For 10 crystals of space group P-3m1, we calculated the density and mean nearest-neighbour distance with rev-vdW-DF2, using Quantum ESPRESSO 7.5. The results are collected in the table that follows. The mean atomic mass was not computed in the calculations but derived from the formula.

| crystal | density (g/cm³) | mean atomic mass (u) | mean nearest-neighbour distance (Å) |
|---|---|---|---|
| WMoTe4 | 8.53 | 131.70 | 2.74 |
| In2TeSe | 5.47 | 109.05 | 2.76 |
| SnTeSe | 6.46 | 108.43 | 2.91 |
| Ga4GeTe7 | 6.47 | 103.73 | 2.83 |
| Ga2Ge2Te5 | 6.24 | 102.52 | 2.84 |
| BTe | 5.41 | 69.20 | 2.00 |
| InAgB2C2 | 6.59 | 44.72 | 2.01 |
| Ge2As2O5 | 5.23 | 41.68 | 2.21 |
| NiO2 | 5.07 | 30.23 | 1.88 |
| ScBN2 | 3.51 | 20.95 | 1.84 |

The mean atomic mass and the mean nearest-neighbour distance are broadly linked, in that crystals with a higher mean atomic mass mostly show a larger mean nearest-neighbour distance. Compare WMoTe4 and Ga2Ge2Te5: the mean atomic mass is higher for WMoTe4 (131.70 u, against 102.52 u), while the mean nearest-neighbour distance is smaller (2.74 Å, against 2.84 Å). The tendency does not hold for BTe and Ge2As2O5 either. Here BTe is the crystal with the higher mean atomic mass, 69.20 u as opposed to 41.68 u, while its mean nearest-neighbour distance (2.00 Å) is smaller than that of Ge2As2O5 (2.21 Å). Of all the crystals in the table, SnTeSe has the largest mean nearest-neighbour distance, at 2.91 Å, and ScBN2 has the smallest, at 1.84 Å.